## Maximum atomic spin moment and gap between filled and empty levels computed for point defects in crystals that contain zinc

Calculated quantities: maximum atomic spin moment and gap between filled and empty levels. Set: 7 point defects in crystals that contain zinc. Method: TASK. Program: VASP. Structural relaxation was performed separately, with r2SCAN.

| crystal | crystal structure | defect | max. spin moment of an atom (μB) | gap between filled and empty levels (eV) |
|---|---|---|---|---|
| ZnS | P6_3mc | As-doped, cell of 32 atoms | 0.388 | 0.000 |
| ZnTe | wurtzite | Bi-doped, cell of 36 atoms | 0.360 | 0.000 |
| MgZnAl2Ga2O8 | Imm2 | Mg-on-Ga antisite, cell of 28 atoms | 0.147 | 0.000 |
| ZnMoO4 | P2/c | Ag-doped, cell of 24 atoms | 0.472 | 0.046 |
| ZnSnP2 | I-42d | Nb-doped, cell of 32 atoms | 0.742 | 0.126 |
| ZnAg2SiTe4 | I-4 | Bi-doped, cell of 40 atoms | 0.121 | 0.158 |
| ZnN6 | C2 | Ag interstitial, cell of 29 atoms | 0.192 | 0.923 |

Gap between filled and empty levels and maximum atomic spin moment do not follow each other in any evident way here.